I ran rVV10 calculations in VASP for 9 crystals of space group P3m1 that contain tellurium, and the table gives the maximum atomic spin moments that came out of them. Unlike the other columns, the mean atomic mass follows from the formula alone.

| crystal | max. spin moment of an atom (μB) | mean atomic mass (u) |
|---|---|---|
| VGe2SbTe5 | 2.103 | 106.2 |
| VTeS | 1.277 | 70.2 |
| TaVSn2TeSeS6 | 1.272 | 72.4 |
| V3WTe4Se4 | 0.907 | 96.9 |
| VWTe3S | 0.893 | 108.3 |
| Re3WTe6Se2 | 0.707 | 138.8 |
| ReWTe2Se2 | 0.620 | 130.5 |
| Re3WTe3Se5 | 0.466 | 126.7 |
| TaReTeSe3 | 0.282 | 121.9 |

Of all the crystals here, VGe2SbTe5 has the largest maximum atomic spin moment (2.103 μB), while TaReTeSe3 has the smallest (0.282 μB). As a tendency, the maximum atomic spin moment falls as the mean atomic mass rises in this table. Compare Re3WTe6Se2 with TaReTeSe3. Although Re3WTe6Se2 has the higher mean atomic mass, 138.8 u against 121.9 u, its maximum atomic spin moment of 0.707 μB is larger than that of TaReTeSe3, 0.282 μB. If I take the 4 crystals that contain rhenium, their maximum atomic spin moments average 0.519 μB. For the rest of the table the average is 1.290 μB. VGe2SbTe5 and VWTe3S have nearly the same mean atomic mass, 106.2 u and 108.3 u, but clearly different maximum atomic spin moments: 2.103 μB and 0.893 μB.